We calculated the net spin moments per atom of 8 crystals that contain manganese with PBE in VASP 6.6.1 and give the results in the table. Structural relaxation was done first, with PBEsol, and the calculations here were run on the resulting structures. Unlike the other columns, the mean atomic mass comes from the formula, not from the calculations.

| crystal | structure | net moment per atom (μB) | mean atomic mass (u) |
|---|---|---|---|
| CaMnBi2 | P4/nmm | 0.895 | 128.2 |
| MnRhSb6 | C2/m | 0.250 | 111.1 |
| ZrHfMn4 | P6_3mc | 0.356 | 81.6 |
| Mn3Zn4W | P4/mmm | 1.148 | 76.3 |
| LaMnSi | P4/nmm | 0.585 | 74.0 |
| LaMn4Al8 | I4/mmm | 0.668 | 44.2 |
| Mn3CuO4 | R-3m | 1.660 | 36.5 |
| MnCoB2 | I-4m2 | 0.370 | 33.9 |

The net spin moments per atom do not follow the mean atomic masses in any clear way in these data. The largest net spin moment per atom in the set belongs to Mn3CuO4 at 1.660 μB, the smallest to MnRhSb6 at 0.250 μB.